**Calculated defect formation energy and gap between filled and empty levels for point defects in crystals that contain bromine**

The table lists defect formation energy and gap between filled and empty levels for 15 point defects in crystals that contain bromine. All values were calculated with PBE+D3(BJ) in VASP 6.6.1.

| crystal | crystal structure | defect | defect formation energy (eV) | gap between filled and empty levels (eV) |
|---|---|---|---|---|
| Al2Se2BrCl | Pmm2 | Se-on-Cl antisite, −1.2% biaxial strain in the (001) plane, cell of 24 atoms | 2.034 | 0.00 |
| TiBrN | Pmmn | H interstitial, cell of 25 atoms | 0.284 | 0.00 |
| SbSeBr | Pnma | Br-on-Se antisite, cell of 24 atoms | 0.433 | 0.00 |
| SbSBr | Pnma | Br vacancy, cell of 23 atoms | 2.491 | 0.00 |
| Ta2Br5Cl3 | Cm | Li interstitial, cell of 31 atoms | -1.867 | 0.00 |
| TiPBr | P3m1 | Ti-on-P antisite, cell of 27 atoms | 1.257 | 0.00 |
| GaSBr | Pmmn | Br vacancy, cell of 23 atoms | 2.312 | 0.00 |
| ZrHfBr8 | P2 | Br vacancy (site 4 of 4), cell of 29 atoms | 3.587 | 0.30 |
| CdBr2 | R-3m | Br interstitial, cell of 37 atoms | 1.516 | 0.50 |
| Nb2Br5Cl3 | Cm | Nb vacancy, cell of 29 atoms | 3.809 | 0.52 |
| BeBr2 | Ibam | Br interstitial, cell of 31 atoms | 2.945 | 0.64 |
| AgSbBr4 | P2/m | O interstitial, cell of 25 atoms | -0.331 | 0.90 |
| Sb4S4I3Br | Pm | S vacancy (site 1 of 4), cell of 23 atoms | 1.611 | 1.48 |
| SnPb2I4Br2 | P3m1 | I-on-Br antisite (next to 3 Sn), cell of 36 atoms | 0.276 | 2.02 |
| LiBiBr2Cl2 | Cmmm | Br-on-Cl antisite, cell of 24 atoms | 0.294 | 2.29 |

No clear link between gap between filled and empty levels and defect formation energy appears here. Neutral defects only. Each energy assumes atoms are exchanged with the pure elements.